Calculated elastic constant C11, elastic constant C44 and volume per atom of crystals that contain nitrogen

Calculated values of elastic constant C11, elastic constant C44 and volume per atom follow for 11 crystals that contain nitrogen. Method: MACE-MPA-0. Program: MACE.

```
crystal,structure,C11 (GPa),C44 (GPa),volume per atom (Å³)
HfCr2N3,I4/mmm,358.3,44,10.15
Ti2SnCN2,P3m1,373.1,48,11.01
YSc2Ga2N5,R3m,325.3,78,11.33
V3Mn3Ga2N2,P-4m2,255.7,67,11.96
ZrGeN2,P4/mmm,302.8,17,12.26
V8CN,P4/mmm,272.7,15,12.45
HfTiN2O,I4mm,166.2,23,15.93
Ga2AsN,P3m1,114.6,32,17.31
AlIn3SbN3,R3m,139.4,35,18.13
Al3In3As4N2,P3m1,89.3,24,21.48
AlIn3P3N,P3m1,130.8,29,22.03
```

Of the crystals listed, AlIn3P3N has the largest volume per atom (22.03 Å³). The smallest belongs to HfCr2N3 (10.15 Å³). On the whole, the elastic constant C11 is lower where the volume per atom is larger.

Ti2SnCN2 goes against this. Its volume per atom is larger than that of HfCr2N3 (11.01 Å³ against 10.15 Å³), yet its elastic constant C11 is higher (373.1 GPa against 358.3 GPa). The 3 crystals that contain indium have a mean volume per atom of 20.55 Å³. The others average 12.80 Å³.